Lattice parameter a, maximum zone-centre phonon frequency without LO shift and minimum optical phonon frequency of crystals with the cubic Laves structure that contain aluminium

The table below gives the lattice parameter a, maximum zone-centre phonon frequency without LO shift and minimum optical phonon frequency of 6 crystals with the cubic Laves structure that contain aluminium, calculated with PET-MAD-S 1.6 in UPET.

| crystal | a (Å) | max. phonon at Γ, no LO shift (cm⁻¹) | min. optical phonon at Γ (cm⁻¹) |
|---|---|---|---|
| ScAl2 | 7.5334 | 465.63 | 195.4 |
| CaAl2 | 7.9957 | 328.50 | 183.6 |
| ZrAl2 | 7.4775 | 475.51 | 174.8 |
| YAl2 | 7.8660 | 362.89 | 144.8 |
| SrAl2 | 8.2696 | 265.84 | 136.3 |
| LaAl2 | 8.1570 | 262.47 | 84.1 |

Of all entries, LaAl2 shows the lowest maximum zone-centre phonon frequency without LO shift, 262.47 cm⁻¹, while ZrAl2 shows the highest, 475.51 cm⁻¹. On the whole, the lattice parameter a and the maximum zone-centre phonon frequency without LO shift move in opposite directions: a larger lattice parameter a mostly goes with a lower maximum zone-centre phonon frequency without LO shift.

For SrAl2 and LaAl2, the relation is reversed. The lattice parameter a of SrAl2 is larger (8.2696 Å against 8.1570 Å), but its maximum zone-centre phonon frequency without LO shift is higher (265.84 cm⁻¹ against 262.47 cm⁻¹). Consider ScAl2 465.63 cm⁻¹, YAl2 362.89 cm⁻¹, LaAl2 262.47 cm⁻¹. Here a single element moves down its group, and each step gives a lower value of the maximum zone-centre phonon frequency without LO shift.